Below are density of states near the Fermi level, maximum shift of a host atom, outward shift of the neighbours and defect formation energy of 7 point defects in crystals that contain tantalum. The values come from r2SCAN calculations run in VASP 6.6.1.

```
crystal    crystal structure                                               defect  DOS within 0.4 eV of the Fermi level (states/eV per atom)  max. shift of a host atom (Å)  mean outward shift of neighbours (Å)  defect formation energy (eV)
Na2TaZnO4              P-6m2                  Na-on-Zn antisite, cell of 32 atoms                                                       0.10                          0.171                                  0.17                          -1.8
HfTa3C4                Pm-3m  C vacancy (next to 2 Hf and 4 Ta), cell of 31 atoms                                                       0.29                          0.126                                  0.10                           1.0
HfTaCN                   R3m                    C-on-N antisite, cell of 28 atoms                                                       0.26                          0.062                                 -0.04                           1.1
TaNbAsP                   Cm     As-on-P antisite (site 1 of 2), cell of 24 atoms                                                       0.19                          0.048                                  0.04                           0.7
TaWMo                   I4mm                         Ta vacancy, cell of 26 atoms                                                       0.61                          0.039                                 -0.03                           5.2
TiTa3C4                 Cmmm    Ti-on-Ta antisite (site 2 of 2), cell of 32 atoms                                                       0.30                          0.024                                 -0.01                          -0.9
TaNbC2                  R-3m                  Ta-on-Nb antisite, cell of 32 atoms                                                       0.33                          0.014                                 -0.01                          -0.1
```

A larger maximum shift of a host atom generally goes with a lower density of states near the Fermi level, though not in every case. The C vacancy in HfTa3C4 and the As-on-P antisite in TaNbAsP break the pattern. Maximum shift of a host atom: 0.126 Å for the C vacancy in HfTa3C4, 0.048 Å for the As-on-P antisite in TaNbAsP. Density of states near the Fermi level: 0.29 states/eV per atom for the C vacancy in HfTa3C4, 0.19 states/eV per atom for the As-on-P antisite in TaNbAsP, so the density of states near the Fermi level of the C vacancy in HfTa3C4 is higher. The Na-on-Zn antisite in Na2TaZnO4 has the largest maximum shift of a host atom, 0.171 Å. The Ta-on-Nb antisite in TaNbC2 has the smallest, 0.014 Å.